Computed elastic constant C13, lattice parameter a and minimum direct gap for crystals of space group P31m

We calculated the elastic constant C13, lattice parameter a and minimum direct gap of 18 crystals of space group P31m with PBEsol as implemented in VASP 6.6.1, and the table that follows reports the values obtained.

```json
[
  {"crystal": "Al5GaN6", "C13 (GPa)": 103.73, "a (Å)": 5.4095, "minimum direct gap (eV)": 3.7},
  {"crystal": "Si5SnC6", "C13 (GPa)": 60.44, "a (Å)": 5.4618, "minimum direct gap (eV)": 2.3},
  {"crystal": "Al2Ga3InN6", "C13 (GPa)": 97.02, "a (Å)": 5.5685, "minimum direct gap (eV)": 2.1},
  {"crystal": "MgZn5O6", "C13 (GPa)": 109.12, "a (Å)": 5.6161, "minimum direct gap (eV)": 1.1},
  {"crystal": "Sc2Al3InN6", "C13 (GPa)": 118.21, "a (Å)": 5.6851, "minimum direct gap (eV)": 2.9},
  {"crystal": "AlGa3In2N6", "C13 (GPa)": 97.25, "a (Å)": 5.6922, "minimum direct gap (eV)": 1.2},
  {"crystal": "Mg3Zn2CdO6", "C13 (GPa)": 98.25, "a (Å)": 5.7558, "minimum direct gap (eV)": 1.3},
  {"crystal": "Sc3Al2InN6", "C13 (GPa)": 126.41, "a (Å)": 5.8971, "minimum direct gap (eV)": 2.4},
  {"crystal": "Y3Al2InN6", "C13 (GPa)": 109.30, "a (Å)": 6.1370, "minimum direct gap (eV)": 1.3},
  {"crystal": "Sc5AlN6", "C13 (GPa)": 105.20, "a (Å)": 6.2799, "minimum direct gap (eV)": 0.6},
  {"crystal": "Zn6TeS5", "C13 (GPa)": 42.50, "a (Å)": 6.6948, "minimum direct gap (eV)": 1.7},
  {"crystal": "Al5InP6", "C13 (GPa)": 44.36, "a (Å)": 6.7634, "minimum direct gap (eV)": 2.1},
  {"crystal": "Ga5InAs6", "C13 (GPa)": 30.19, "a (Å)": 6.9971, "minimum direct gap (eV)": 0.2},
  {"crystal": "Be5CdTe6", "C13 (GPa)": 25.72, "a (Å)": 7.0227, "minimum direct gap (eV)": 2.3},
  {"crystal": "Mg3Zn2CdSe6", "C13 (GPa)": 36.74, "a (Å)": 7.1857, "minimum direct gap (eV)": 1.5},
  {"crystal": "Cd6TeS5", "C13 (GPa)": 42.02, "a (Å)": 7.2778, "minimum direct gap (eV)": 0.9},
  {"crystal": "Cd6TeSe3S2", "C13 (GPa)": 38.46, "a (Å)": 7.4321, "minimum direct gap (eV)": 0.7},
  {"crystal": "Rb3As5O9", "C13 (GPa)": 6.25, "a (Å)": 8.3388, "minimum direct gap (eV)": 3.0}
]
```

A general tendency emerges from the data, in that a smaller lattice parameter a is usually found in crystals with a higher elastic constant C13. An exception to the trend appears when Y3Al2InN6 is compared with Si5SnC6. The elastic constant C13 of Y3Al2InN6, 109.30 GPa, is higher than that of Si5SnC6, 60.44 GPa, and still its lattice parameter a is larger, 6.1370 Å against 5.4618 Å. Splitting the table into the 7 crystals that contain nitrogen and the rest, we obtain mean elastic constant C13 values of 108.16 GPa and 48.55 GPa, respectively.